### Table of change in volume per atom, distance to the site's neighbours and maximum gap near the Fermi level for point defects in crystals that contain silicon

The change in volume per atom, distance to the site's neighbours and maximum gap near the Fermi level reported here for 7 point defects in crystals that contain silicon are calculated values. I obtained them with rev-vdW-DF2, as implemented in VASP 6.6.1, and list them in the table.

```
crystal,crystal structure,defect,change in volume (%),mean distance to neighbours (Å),max. gap near the Fermi level (eV)
SiC,P-6m2,"In-doped, cell of 36 atoms",2.34,2.08,1.29
SiSn2S4,P2_1/c,"Au-doped, cell of 28 atoms",0.04,2.48,1.04
SiSe2,Ibam,"25% Al, +1% biaxial strain in the (100) plane",-4.36,2.41,1.40
CrSiTe3,R-3,"Ge-doped, cell of 30 atoms",0.20,2.55,0.30
GeSiC2,Amm2,"Bi-doped, cell of 32 atoms",-0.81,2.06,0.77
SiH,P-3m1,"Al-doped, cell of 36 atoms",1.20,1.60,1.74
Si4Ge3,Cm,6.25% P,-0.37,2.42,0.48
```

The maximum gap near the Fermi level ranges from 0.30 eV for Ge-doped CrSiTe3 to 1.74 eV for Al-doped SiH. The maximum gap near the Fermi level and the distance to the site's neighbours broadly run against each other in this table. A larger maximum gap near the Fermi level usually comes with a smaller distance to the site's neighbours. This does not hold for SiSe2 with 25% Al and Bi-doped GeSiC2. Although SiSe2 with 25% Al has the larger maximum gap near the Fermi level (1.40 eV against 0.77 eV), its distance to the site's neighbours (2.41 Å) is larger than that of Bi-doped GeSiC2 (2.06 Å).